Calculated formation energy, maximum atomic spin moment and density of crystals of three elements

Here you find 8 crystals of three elements with their formation energy, maximum atomic spin moment and density, each calculated with PBE in VASP 6.6.1.

| crystal | structure | formation energy (eV/atom) | max. spin moment of an atom (μB) | density (g/cm³) |
|---|---|---|---|---|
| MnFeCo | Fmm2 | 0.041 | 1.99 | 8.694 |
| CoMoSi | half-Heusler | -0.205 | 0.44 | 7.124 |
| MnCo2Pt | Pmm2 | -0.047 | 3.13 | 11.961 |
| Fe3RuSn4 | R3 | 0.137 | 1.86 | 9.180 |
| MnZnO2 | Pmc2_1 | -1.370 | 4.38 | 4.857 |
| Co2AgIr | P3m1 | 0.208 | 1.75 | 12.674 |
| CdFeTe2 | P-4m2 | -0.098 | 3.02 | 5.598 |
| CdNiO2 | R-3m | -0.753 | 1.50 | 7.421 |

Co2AgIr has the highest formation energy in the table, 0.208 eV/atom, and MnZnO2 has the lowest, -1.370 eV/atom. In general, a higher density goes with a higher formation energy in this table. Compare CdNiO2 and CdFeTe2: the density is 7.421 g/cm³ for CdNiO2 and 5.598 g/cm³ for CdFeTe2, while the formation energy is -0.753 eV/atom and -0.098 eV/atom. So CdNiO2 has the higher density but a lower formation energy. Split the table into the 4 crystals that contain cobalt and the rest. The mean formation energy is -0.001 eV/atom in the first group and -0.521 eV/atom in the second.